The table lists the maximum atomic spin moments of 9 crystals that contain iron, calculated with PBE in GPAW. Mean atomic masses are given by the formula of each crystal and are not calculated results.

```
crystal	structure	max. spin moment of an atom (μB)	mean atomic mass (u)
MnAl2FeF10	C2/m	4.5	25.3
MnAlGaFeF10	Cm	4.5	28.4
Fe2PbAs2H2O10	C2/m	3.9	37.1
FeCl2	rutile	3.4	42.2
CaFeO2	P4/mmm	2.8	32.0
Fe3Pd	Cu3Au type	2.7	68.5
Fe4Ni2Cu	R-3m	2.7	57.8
Zr2Fe3Ge	P6_3/mmc	1.7	70.4
YFe2B2	I4/mmm	0.7	44.4
```

Crystals with a higher mean atomic mass tend to have a smaller maximum atomic spin moment, though not without exception. The tendency does not hold for Fe3Pd and YFe2B2. Although Fe3Pd has a higher mean atomic mass (68.5 u, compared with 44.4 u), its maximum atomic spin moment is larger: 2.7 μB against 0.7 μB.